Band gaps, computed for crystals of two elements

This table covers 6 crystals of two elements. Their band gaps were calculated with HSE06 using the unnamed plane-wave code. The geometries used here come from an earlier relaxation with PBE+D3(BJ). The mean atomic mass is not a calculated result. It follows from the chemical formula.

| crystal | band gap (eV) | mean atomic mass (u) |
|---|---|---|
| ZrO2 | 5.53 | 41.1 |
| SnS2 | 2.08 | 60.9 |
| ZrS2 | 1.42 | 51.8 |
| ZrSe2 | 0.60 | 83.1 |
| PtTe2 | 0.00 | 150.1 |
| ZrTe2 | 0.00 | 115.5 |

A higher mean atomic mass goes, on the whole, with a smaller band gap. SnS2 runs against this tendency: its mean atomic mass of 60.9 u is higher than that of ZrS2 (51.8 u), yet its band gap, 2.08 eV, is larger than the 1.42 eV of ZrS2.